## Net spin moment per atom and density of states near the Fermi level of single layers that contain tellurium

Quantum ESPRESSO 7.5 calculations at the PBE level supplied the net spin moment per atom and density of states near the Fermi level of the 10 single layers that contain tellurium collected here.

| crystal | net moment per atom (μB) | DOS within 0.2 eV of the Fermi level (states/eV per atom) |
|---|---|---|
| CrMoPb2Te6 | 0.3 | 0.71 |
| V2TeSeS2 | 0.3 | 0.44 |
| FeBiSbTe4 | 0.6 | 0.57 |
| ZrMoTe2Se2 | 0.1 | 0.64 |
| CrPTe4 | 0.5 | 0.28 |
| CrBi2Te2S2 | 0.6 | 0.56 |
| CoCuTeSe | 0.7 | 0.81 |
| CrMoGe2Te6 | 0.6 | 0.24 |
| HfVTe2Se2 | 0.2 | 0.52 |
| ScVTe10 | 0.1 | 0.38 |

The 3 crystals that contain vanadium have a mean net spin moment per atom of 0.2 μB, against 0.5 μB for the rest. Set against each other, the densities of states near the Fermi level and net spin moments per atom of these crystals scatter without a clear pattern.